# Crystals of space group Amm2 compared by bulk modulus, Debye temperature and Young's modulus

Computed with r2SCAN (unnamed code): bulk modulus, Debye temperature and Young's modulus for 13 crystals of space group Amm2.

```json
[
  {"crystal": "ZrTi3N2", "bulk modulus (GPa)": 204.7, "elastic Debye temperature (K)": 647, "Young's modulus (GPa)": 295.7},
  {"crystal": "GaIn3P4", "bulk modulus (GPa)": 71.7, "elastic Debye temperature (K)": 330, "Young's modulus (GPa)": 97.2},
  {"crystal": "V2CrRh5", "bulk modulus (GPa)": 244.8, "elastic Debye temperature (K)": 465, "Young's modulus (GPa)": 296.9},
  {"crystal": "GaIn3As2P2", "bulk modulus (GPa)": 65.7, "elastic Debye temperature (K)": 295, "Young's modulus (GPa)": 88.9},
  {"crystal": "Ni2BC", "bulk modulus (GPa)": 256.2, "elastic Debye temperature (K)": 456, "Young's modulus (GPa)": 149.7},
  {"crystal": "CdHg3SeS3", "bulk modulus (GPa)": 56.4, "elastic Debye temperature (K)": 164, "Young's modulus (GPa)": 40.4},
  {"crystal": "V3Rh5", "bulk modulus (GPa)": 261.2, "elastic Debye temperature (K)": 464, "Young's modulus (GPa)": 297.0},
  {"crystal": "Ta5Nb3N8", "bulk modulus (GPa)": 349.0, "elastic Debye temperature (K)": 635, "Young's modulus (GPa)": 559.6},
  {"crystal": "Ta5V3N8", "bulk modulus (GPa)": 348.5, "elastic Debye temperature (K)": 660, "Young's modulus (GPa)": 558.1},
  {"crystal": "In4As3P", "bulk modulus (GPa)": 60.3, "elastic Debye temperature (K)": 260, "Young's modulus (GPa)": 77.5},
  {"crystal": "Ga3InSb4", "bulk modulus (GPa)": 49.4, "elastic Debye temperature (K)": 245, "Young's modulus (GPa)": 73.9},
  {"crystal": "Zr2TeSe", "bulk modulus (GPa)": 106.4, "elastic Debye temperature (K)": 348, "Young's modulus (GPa)": 159.2},
  {"crystal": "WMoSiGe3", "bulk modulus (GPa)": 193.0, "elastic Debye temperature (K)": 546, "Young's modulus (GPa)": 385.9}
]
```

Where the Debye temperature is higher, the Young's modulus is mostly higher as well. One exception is ZrTi3N2. Its Debye temperature is higher than that of V3Rh5 (647 K vs 464 K), but its Young's modulus is lower (295.7 GPa vs 297.0 GPa). Split the table: the 3 crystals that contain nitrogen average 471.1 GPa in Young's modulus, the others 166.7 GPa.